### Calculated maximum gap near the Fermi level and change in volume per atom for point defects in crystals that contain magnesium

The maximum gap near the Fermi level and change in volume per atom of 8 point defects in crystals that contain magnesium, calculated at the PBE level with the unnamed plane-wave code, are listed in the table.

```
crystal,crystal structure,defect,max. gap near the Fermi level (eV),change in volume (%)
MgZn4O5,R3m,8.33% Ga,0.73,0.753
MgGeSnO5,Amm2,"F-doped, cell of 48 atoms",1.60,1.740
MgZn5O6,Cm,"In-doped, cell of 36 atoms",0.85,2.417
MgZnSe2,P3m1,11.1% Ga,1.38,0.446
MgZn3Hg2S6,Cm,"Cd-doped, cell of 24 atoms",0.96,2.192
La4MgS6O,P6_3mc,"Cu-doped, cell of 48 atoms",2.54,-0.296
MgZn2HgTe4,P-4m2,"V-doped, cell of 32 atoms",0.21,0.508
MgZn2O3,P3m1,8.33% Ga,0.78,0.748
```

A clear connection between change in volume per atom and maximum gap near the Fermi level cannot be established from these data. With 2.54 eV, the maximum gap near the Fermi level of Cu-doped La4MgS6O is the largest in the set. The smallest maximum gap near the Fermi level, 0.21 eV, is calculated for V-doped MgZn2HgTe4.